Here we look at 10 crystals that contain phosphorus. For each one, the table gives the maximum zone-centre phonon frequency without LO shift, formation energy, minimum optical phonon frequency and volume per atom as calculated with HSE06 using the unnamed plane-wave code.

| crystal | max. phonon at Γ, no LO shift (cm⁻¹) | formation energy (eV/atom) | min. optical phonon at Γ (cm⁻¹) | volume per atom (Å³) |
|---|---|---|---|---|
| Ta6As5P (P-62m) | 362 | −0.7868 | 118 | 16.9 |
| GaRh5P (P4/mmm) | 356 | −0.6252 | 105 | 13.7 |
| Al5InP6 (C222) | 452 | −0.6633 | 95 | 21.3 |
| CuGePS (R3m) | 426 | −0.3020 | 77 | 18.9 |
| MgSn2P2 (R-3m) | 286 | −0.2221 | 74 | 22.3 |
| MgSnAsP (R3m) | 382 | −0.3519 | 69 | 26.4 |
| Cd2Si2AsP3 (C2) | 487 | −0.2572 | 65 | 21.9 |
| Cd2Ge2AsP3 (C2) | 385 | −0.1617 | 61 | 23.2 |
| SiSnP2 (I-42d) | 500 | 0.0709 | 54 | 21.4 |
| InP2BrO4 (P4/mmm) | 641 | −0.8509 | −466 | 12.8 |

Next, compare volume per atom and formation energy. In this table, a larger volume per atom usually goes along with a higher formation energy. Looking closely, MgSnAsP and SiSnP2 do not fit the pattern. The volume per atom is 26.4 Å³ for MgSnAsP and 21.4 Å³ for SiSnP2, while the formation energy is −0.3519 eV/atom for MgSnAsP and 0.0709 eV/atom for SiSnP2, so the formation energy of MgSnAsP is lower. The highest formation energy belongs to SiSnP2, at 0.0709 eV/atom. At the other end sits InP2BrO4, whose formation energy of −0.8509 eV/atom is the lowest in the table.

Here is a simple rule for reading the table: a negative phonon frequency is really an imaginary one. If such a value appears, the structure is not stable in this form.